# Computed density and effective hole mass for crystals that contain germanium

The table lists the density and effective hole mass of 13 crystals that contain germanium, calculated with PBEsol in VASP 6.6.1.

| crystal | structure | density (g/cm³) | hole mass (mₑ) |
|---|---|---|---|
| Cs2Ge2I3Br3 | Cm | 4.6 | 0.055 |
| Zn2SiGeAs4 | Pc | 5.0 | 0.125 |
| GePb2Te3 | P3m1 | 7.8 | 0.159 |
| GeSnC14 | P-4m2 | 4.9 | 0.366 |
| Hf2NiPtGe2 | P-4m2 | 11.9 | 0.467 |
| Si5GeSn3C9 | P31m | 5.1 | 0.474 |
| SiGeSn2Se4S4 | C2 | 4.0 | 0.668 |
| Hf2GeN4 | R3m | 9.5 | 0.847 |
| Li4Ge3SnN4O4 | P1 | 4.4 | 0.878 |
| ZnCdGeO4 | Pmc2_1 | 7.0 | 1.740 |
| Hf2SiGeO8 | Pm | 7.7 | 1.745 |
| Ge3SnO7 | C2 | 5.6 | 1.875 |
| Na8GeSnO6 | P1 | 3.1 | 1.956 |

Of all entries, the density was highest for Hf2NiPtGe2 (11.9 g/cm³) and lowest for Na8GeSnO6 (3.1 g/cm³). The density and the effective hole mass did not appear to be related in any clear way here.